**Point defects in crystals that contain boron: maximum shift of a host atom and defect formation energy**

For this report I calculated the maximum shift of a host atom and defect formation energy of 13 point defects in crystals that contain boron, using PET-OMat-S+D3(BJ) in UPET 0.3.1, and the results are gathered in the table below.

| crystal | crystal structure | defect | max. shift of a host atom (Å) | defect formation energy (eV) |
|---|---|---|---|---|
| SrB6 | Pm-3m | B vacancy, cell of 55 atoms | 0.05 | 4.545 |
| AlBN2 | P3m1 | B-on-N antisite (next to 1 Al and 3 B), cell of 36 atoms | 0.14 | 5.003 |
| AlBPN | R3m | Al-on-P antisite, cell of 28 atoms | 0.16 | 4.016 |
| BP | I-4m2 | P-on-B antisite, +1.6% biaxial strain in the (001) plane, cell of 32 atoms | 0.20 | 1.380 |
| AlB2P3 | P3m1 | P-on-B antisite (site 2 of 2), cell of 24 atoms | 0.21 | 2.038 |
| BAs | zinc blende | B-on-As antisite, cell of 54 atoms | 0.25 | 2.018 |
| B6As | R-3m | B-on-As antisite, cell of 28 atoms | 0.26 | 2.864 |
| Al2InBP4 | P3m1 | Al vacancy (site 1 of 2), cell of 31 atoms | 0.33 | 3.737 |
| Al3BN4 | Cmc2_1 | B vacancy, cell of 31 atoms | 0.34 | 8.018 |
| Al2GaB3N6 | Cm | B vacancy (site 2 of 3), cell of 35 atoms | 0.37 | 6.413 |
| Ga5BAs6 | Pmm2 | As vacancy (site 1 of 4), cell of 23 atoms | 0.63 | 3.227 |
| BSbO4 | I-4 | Sb vacancy, cell of 23 atoms | 0.70 | 10.532 |
| Al2GaB3P3N3 | P-62m | Al-on-B antisite (site 2 of 2), cell of 36 atoms | 0.93 | −0.453 |

The maximum shift of a host atom ranges from 0.05 Å for the B vacancy in SrB6 up to 0.93 Å for the Al-on-B antisite in Al2GaB3P3N3. I could not find a clear connection between the maximum shift of a host atom and the defect formation energy in these results. The 3 crystals that contain gallium have a mean maximum shift of a host atom of 0.64 Å, whereas the others have a mean of 0.26 Å.

Each defect is neutral, and its energy is calculated for atoms exchanged with the pure elements.